## Crystals that contain nitrogen: c-axis product of resistivity and mean free path, phonon-limited resistivity at 300 K, electron–phonon coupling constant and electron mean free path at 300 K

We report calculated c-axis product of resistivity and mean free path, phonon-limited resistivity at 300 K, electron–phonon coupling constant and electron mean free path at 300 K for 9 crystals that contain nitrogen. Calculations used PBEsol in the unnamed code.

```json
[
  {"crystal": "TiN", "structure": "NiAs type", "c-axis product of resistivity and mean free path (×10⁻¹⁶ Ω m²)": 6.377, "resistivity from phonons at 300 K (μΩ cm)": 18.5, "electron–phonon coupling λ": 0.369, "electron mean free path at 300 K (nm)": 6.1},
  {"crystal": "TiN", "structure": "P6_3/mmc", "c-axis product of resistivity and mean free path (×10⁻¹⁶ Ω m²)": 6.992, "resistivity from phonons at 300 K (μΩ cm)": 17.4, "electron–phonon coupling λ": 0.698, "electron mean free path at 300 K (nm)": 5.4},
  {"crystal": "Ti2N", "structure": "rutile", "c-axis product of resistivity and mean free path (×10⁻¹⁶ Ω m²)": 7.415, "resistivity from phonons at 300 K (μΩ cm)": 20.9, "electron–phonon coupling λ": 0.317, "electron mean free path at 300 K (nm)": 6.3},
  {"crystal": "Ti3CN2", "structure": "P-3m1", "c-axis product of resistivity and mean free path (×10⁻¹⁶ Ω m²)": 7.497, "resistivity from phonons at 300 K (μΩ cm)": 14.9, "electron–phonon coupling λ": 0.547, "electron mean free path at 300 K (nm)": 5.4},
  {"crystal": "Hf3CN2", "structure": "P-3m1", "c-axis product of resistivity and mean free path (×10⁻¹⁶ Ω m²)": 8.596, "resistivity from phonons at 300 K (μΩ cm)": 12.1, "electron–phonon coupling λ": 0.573, "electron mean free path at 300 K (nm)": 7.3},
  {"crystal": "Zr3CN2", "structure": "P-3m1", "c-axis product of resistivity and mean free path (×10⁻¹⁶ Ω m²)": 8.633, "resistivity from phonons at 300 K (μΩ cm)": 13.5, "electron–phonon coupling λ": 0.590, "electron mean free path at 300 K (nm)": 6.7},
  {"crystal": "TiVN", "structure": "P4/nmm", "c-axis product of resistivity and mean free path (×10⁻¹⁶ Ω m²)": 17.632, "resistivity from phonons at 300 K (μΩ cm)": 15.0, "electron–phonon coupling λ": 0.293, "electron mean free path at 300 K (nm)": 8.4},
  {"crystal": "Sc2ZrN3", "structure": "P-3m1", "c-axis product of resistivity and mean free path (×10⁻¹⁶ Ω m²)": 26.021, "resistivity from phonons at 300 K (μΩ cm)": 15.9, "electron–phonon coupling λ": 0.367, "electron mean free path at 300 K (nm)": 10.6},
  {"crystal": "Sc2TiN3", "structure": "P-3m1", "c-axis product of resistivity and mean free path (×10⁻¹⁶ Ω m²)": 28.316, "resistivity from phonons at 300 K (μΩ cm)": 20.0, "electron–phonon coupling λ": 0.356, "electron mean free path at 300 K (nm)": 8.0}
]
```

Among the listed crystals, c-axis product of resistivity and mean free path is largest for Sc2TiN3 (28.316 ×10⁻¹⁶ Ω m²) and smallest for TiN (NiAs type) (6.377 ×10⁻¹⁶ Ω m²). In most cases the c-axis product of resistivity and mean free path is larger where the electron mean free path at 300 K is longer. For TiN (NiAs type) and Ti3CN2 the trend does not hold: TiN (NiAs type) has the longer electron mean free path at 300 K (6.1 nm, 5.4 nm for Ti3CN2), and its c-axis product of resistivity and mean free path of 6.377 ×10⁻¹⁶ Ω m² is smaller than the 7.497 ×10⁻¹⁶ Ω m² of Ti3CN2. The c-axis product of resistivity and mean free path neither rises nor falls consistently in the series Ti3CN2 7.497 ×10⁻¹⁶ Ω m², Zr3CN2 8.633 ×10⁻¹⁶ Ω m², Hf3CN2 8.596 ×10⁻¹⁶ Ω m².